# Crystals of four elements: mean nearest-neighbour distance and minimum direct gap

The table below lists the mean nearest-neighbour distance and minimum direct gap of 10 crystals of four elements, which we calculate with PBE+D3(BJ) in Quantum ESPRESSO.

\begin{tabular}{lrrr}
\hline
crystal & structure & mean nearest-neighbour distance (Å) & minimum direct gap (eV) \\
\hline
InCuP2Se6 & P-31c & 2.3132 & 0.16 \\
Ag4I2BrCl & I4mm & 2.7407 & 1.03 \\
InSbI3Cl3 & P3 & 2.7178 & 2.04 \\
AlB3P2N2 & Imm2 & 1.7023 & 1.68 \\
InSb2S4Cl & C2/m & 2.5487 & 1.53 \\
Bi2Sb2Te3Se3 & Pm & 2.9144 & 0.22 \\
RbMg2AsSe & I-4m2 & 2.6681 & 0.71 \\
Bi2SCl2O & P-4m2 & 2.7741 & 1.60 \\
MgIn2SiO6 & P-6m2 & 1.9108 & 0.73 \\
InB3P2N2 & Imm2 & 1.7140 & 0.68 \\
\hline
\end{tabular}

We find no clear connection between the minimum direct gap and the mean nearest-neighbour distance of these crystals. The minimum direct gap ranges from 0.16 eV for InCuP2Se6 to 2.04 eV for InSbI3Cl3.